## Computed c-axis product of resistivity and mean free path, c-axis Drude plasma energy and maximum zone-centre phonon frequency without LO shift of crystals that contain nickel

The following data cover 6 crystals that contain nickel. For each, the table gives the c-axis product of resistivity and mean free path, c-axis Drude plasma energy and maximum zone-centre phonon frequency without LO shift, calculated with PBE in VASP 6.6.1.

| crystal | structure | c-axis product of resistivity and mean free path (×10⁻¹⁶ Ω m²) | c-axis Drude plasma energy (eV) | max. phonon at Γ, no LO shift (cm⁻¹) |
|---|---|---|---|---|
| Al3NiPt | P3m1 | 23.701 | 4.360 | 371.75 |
| Al3Ni2Rh | P-3m1 | 7.569 | 6.322 | 338.22 |
| NiS | NiAs type | 7.374 | 5.489 | 273.40 |
| NiRhRu2 | P3m1 | 6.099 | 5.762 | 265.74 |
| Co2NiCu | I4/mmm | 6.991 | 6.068 | 263.39 |
| In3Ni | P4/mmm | 11.105 | 6.427 | 140.83 |

The c-axis Drude plasma energy and the maximum zone-centre phonon frequency without LO shift tend to run in opposite directions here. Where the c-axis Drude plasma energy is higher, the maximum zone-centre phonon frequency without LO shift is mostly lower. One exception is Al3Ni2Rh. Its c-axis Drude plasma energy is higher than that of NiRhRu2 (6.322 eV against 5.762 eV), yet its maximum zone-centre phonon frequency without LO shift is higher (338.22 cm⁻¹ against 265.74 cm⁻¹). Of the crystals listed, Al3NiPt has the highest maximum zone-centre phonon frequency without LO shift, at 371.75 cm⁻¹, and In3Ni has the lowest maximum zone-centre phonon frequency without LO shift, at 140.83 cm⁻¹.